The table gives the bulk modulus and elastic constant C44 calculated for 14 crystals of space group I4/mmm. The calculations were performed with the unnamed code at the r2SCAN level.

```
crystal,bulk modulus (GPa),C44 (GPa)
Ti2NbCN2,298,176.0
YSc2N3,190,153.2
Sc2InN3,203,150.0
Ni8W,245,144.9
Zr2HfN3,266,126.6
TaAl3,143,117.1
Cr2Ga,209,113.8
NiCu2Pt,204,87.4
ThAl8Ni4,137,78.0
TaAs2,153,70.4
Si,89,55.2
TaNb2,185,33.6
Cu2PbS2,79,16.2
K2Na3Cl5,22,9.0
```

Of all entries, Ti2NbCN2 shows the highest elastic constant C44 (176.0 GPa) and K2Na3Cl5 the lowest (9.0 GPa). A tendency for the bulk modulus to be higher in crystals whose elastic constant C44 is higher can be seen in the table. Contrary to this tendency, YSc2N3 has a higher elastic constant C44 than Zr2HfN3 (153.2 GPa against 126.6 GPa), while its bulk modulus is lower (190 GPa against 266 GPa). The 4 crystals that contain nitrogen have a mean elastic constant C44 of 151.4 GPa, compared with 72.6 GPa for the others.